Crystals of space group I4/mcm that contain boron: calculated lattice parameter a and density

The lattice parameter a and density of 14 crystals of space group I4/mcm that contain boron were calculated with PBEsol, using VASP 6.6.1, and are collected in the table.

```
crystal   a (Å)  density (g/cm³)
Nb5SiB2  6.2040              7.7
W5SiB2   6.0436             16.1
Mo5SiB2  6.0015              8.9
V5PbB2   5.8489              7.9
Nb2B     5.7454              8.1
V5SiB2   5.7280              5.8
W2B      5.5418             17.2
Cr5SiB2  5.5408              6.5
Mo2B     5.5084              9.4
Fe5SiB2  5.4451              7.3
Pd2B     5.3580             10.8
Mn2B     5.0119              7.9
Fe2B     4.9875              7.9
Co2B     4.9015              8.5
```

W2B has the highest density in the table (17.2 g/cm³), and V5SiB2 the lowest density (5.8 g/cm³). The table reveals no consistent connection between density and lattice parameter a. For Cr5SiB2 6.5 g/cm³, Mo5SiB2 8.9 g/cm³, W5SiB2 16.1 g/cm³, which differ only in one element taken down a group, the density grows steadily.